# Calculated mean nearest-neighbour distance, work function and surface energy of films with (100) faces that contain silicon

To get a feel for how such data can be read, we start from a table of 6 films with (100) faces that contain silicon. Their mean nearest-neighbour distance, work function and surface energy were calculated with PBEsol in the unnamed code.

```
crystal         crystal structure    film  mean nearest-neighbour distance (Å)  work function (eV)  surface energy (J/m²)
Si2GeSnC2(100)              I-4m2   5.2 Å                                 2.01               4.988                    1.5
NiPdSiGe(100)              Pmn2_1   5.2 Å                                 2.31               4.513                    1.6
Sc2AlSi2(100)              P4/mbm   9.8 Å                                 2.54               3.558                    1.7
NiSi(100)                    Pmmn  17.7 Å                                 2.31               4.867                    1.8
WSiGe(100)                   I4mm   8.1 Å                                 2.58               4.915                    2.5
Hf2Si(100)                 I4/mcm   9.8 Å                                 2.68               3.090                    2.8
```

There is a clear trend between the mean nearest-neighbour distance and the surface energy. On the whole, the crystals with a larger mean nearest-neighbour distance also show a higher surface energy. Not every pair follows the trend, however. Sc2AlSi2(100) has a larger mean nearest-neighbour distance than NiSi(100), with 2.54 Å compared with 2.31 Å, but its surface energy of 1.7 J/m² is lower than the 1.8 J/m² of NiSi(100). Reading down the column, we find that the mean nearest-neighbour distance is largest for Hf2Si(100), at 2.68 Å, and smallest for Si2GeSnC2(100), at 2.01 Å.